# Crystals of space group P4/mmm: computed density and Poisson's ratio

Listed below are the density and Poisson's ratio of 14 crystals of space group P4/mmm. The values were calculated with MACE 0.3.16 at the MACE-MPA-0 level.

| crystal | density (g/cm³) | Poisson's ratio |
|---|---|---|
| Li5ZrAs2N | 3.53 | 0.238 |
| MgSnTeS | 4.83 | 0.284 |
| SrZnO2 | 5.40 | 0.271 |
| TiNbSiC | 5.57 | 0.328 |
| Al6Ni5Rh | 6.29 | 0.309 |
| YPbPSe | 6.43 | 0.282 |
| BaCdO2 | 6.50 | 0.302 |
| Nd2TiAlO6 | 6.61 | 0.285 |
| HfAl2GeO6 | 6.67 | 0.287 |
| NaRu2BiO6 | 7.11 | 0.372 |
| TiMoN2 | 7.29 | 0.370 |
| GaPd5P | 9.91 | 0.332 |
| MnNi6Pt | 10.58 | 0.297 |
| AgAu | 14.09 | 0.382 |

The densities range from 3.53 g/cm³ for Li5ZrAs2N to 14.09 g/cm³ for AgAu. As a general tendency, crystals whose density is higher also have a higher Poisson's ratio. This tendency is not followed by Nd2TiAlO6 and TiNbSiC. Although the density of Nd2TiAlO6 is higher (6.61 g/cm³ against 5.57 g/cm³), its Poisson's ratio of 0.285 is lower than the 0.328 of TiNbSiC.